# Elastic constant C13, elastic constant C33 and minimum optical phonon frequency computed for crystals of space group R-3

For 12 crystals of space group R-3, elastic constant C13, elastic constant C33 and minimum optical phonon frequency were calculated with PBEsol using the unnamed code and are tabulated below.

```
crystal    C13 (GPa)  C33 (GPa)  min. optical phonon at Γ (cm⁻¹)
MgSiO3         77.58      348.0                           279.33
Ca2LaRuO6      73.80      180.4                           129.09
MnCdC2O6       76.72      111.9                           113.39
MgNiO3        113.17      258.5                           268.46
InCuC2O6       66.94      104.9                            89.03
Y2ZnNiO6       94.74      234.6                           118.93
La2MnCdO6      91.44      224.6                            92.94
La2TiPbO6      43.01      145.2                            77.34
La2CoCuO6     130.47      288.3                            82.24
MgSnSe3        38.45       82.2                            60.22
Ca2ScBiO6      76.74      147.6                           108.38
GaInO3        120.01      272.6                           131.14
```

The highest elastic constant C13 belongs to La2CoCuO6, at 130.47 GPa. The lowest elastic constant C13 belongs to MgSnSe3, at 38.45 GPa. A higher elastic constant C13 tends to go with a higher elastic constant C33, with some exceptions.

Compared with MgSiO3, MgNiO3 has the higher elastic constant C13 (113.17 GPa against 77.58 GPa), yet its elastic constant C33 of 258.5 GPa is lower than the 348.0 GPa of MgSiO3. MgSiO3 and MnCdC2O6 have nearly the same elastic constant C13 (77.58 GPa and 76.72 GPa) but a clearly different elastic constant C33 (348.0 GPa and 111.9 GPa).